This table covers 6 crystals of space group C2/c that contain oxygen. Listed are maximum atomic spin moment and band gap on the k-point mesh, calculated at the r2SCAN level with VASP 6.6.1. The calculations used structures previously relaxed with PBE+U. A gap below 0.1 eV counts as zero.

```json
[
  {"crystal": "CaVSnO5", "max. spin moment of an atom (μB)": 1.0, "gap on the k-point mesh (eV)": 0.3},
  {"crystal": "Cs4CrO4", "max. spin moment of an atom (μB)": 1.9, "gap on the k-point mesh (eV)": 1.3},
  {"crystal": "SrCa3CrO6", "max. spin moment of an atom (μB)": 2.0, "gap on the k-point mesh (eV)": 0.4},
  {"crystal": "Tl2FeNiO4", "max. spin moment of an atom (μB)": 3.6, "gap on the k-point mesh (eV)": 0.2},
  {"crystal": "MnFeGe2O6", "max. spin moment of an atom (μB)": 4.5, "gap on the k-point mesh (eV)": 0.2},
  {"crystal": "Mn2Se3O8", "max. spin moment of an atom (μB)": 4.5, "gap on the k-point mesh (eV)": 2.6}
]
```

The data show no consistent pattern between maximum atomic spin moment and band gap on the k-point mesh.